**Calculated density and mean nearest-neighbour distance of crystals of space group R-3**

The table below holds the density and mean nearest-neighbour distance of 10 crystals of space group R-3, obtained from PET-OMAD-S+D3(BJ) calculations performed in UPET. The mean atomic mass requires no calculation, as the formula determines it.

```
crystal    density (g/cm³)  mean atomic mass (u)  mean nearest-neighbour distance (Å)
Li8HfO6               4.36                    22                               1.8949
AlGaO3                5.34                    29                               1.8746
BaZrB2O6              4.51                    35                               1.5807
TeSeO6                5.92                    38                               1.8300
MgSnO3                5.70                    38                               2.0322
Li2NbBiO6             6.24                    41                               1.9458
CdTiO3                6.02                    42                               1.9367
GeSn3O8               7.45                    46                               1.9656
In2S3                 4.92                    65                               2.5530
Cu3BiS3               6.87                    71                               2.3705
```

With 7.45 g/cm³, GeSn3O8 shows the highest density. Li8HfO6 shows the lowest, with 4.36 g/cm³. Crystals with a higher mean atomic mass tend to have a higher density as well. Compared with TeSeO6, In2S3 has a higher mean atomic mass, 65 u against 38 u, and nevertheless a lower density, 4.92 g/cm³ against 5.92 g/cm³. Although the atoms of In2S3 are heavier than those of TeSeO6, each takes up more volume (22.0 Å³ against 10.6 Å³), and this accounts for the lower density of In2S3.